Below are the Poisson's ratio, volume per atom and density of 9 crystals with the half-Heusler structure. Each value comes from an LDA calculation carried out in ABINIT 10.8.3.

| crystal | Poisson's ratio | volume per atom (Å³) | density (g/cm³) |
|---|---|---|---|
| LiAgS | 0.345 | 16.438 | 4.95 |
| LiZnP | 0.191 | 14.609 | 3.91 |
| LiZnN | 0.209 | 9.125 | 5.24 |
| ZrCoP | 0.291 | 14.620 | 6.86 |
| LiCdBi | 0.304 | 25.148 | 7.23 |
| NbFeAs | 0.289 | 14.576 | 8.49 |
| NbFeBi | 0.336 | 17.697 | 11.19 |
| ZrCoAs | 0.277 | 15.611 | 7.98 |
| LiZnAs | 0.209 | 16.212 | 5.03 |

On the whole, the volume per atom is larger where the Poisson's ratio is higher, although the rule is not strict. One exception is NbFeAs, which has a higher Poisson's ratio than LiZnAs (0.289 against 0.209) but a smaller volume per atom (14.576 Å³ against 16.212 Å³).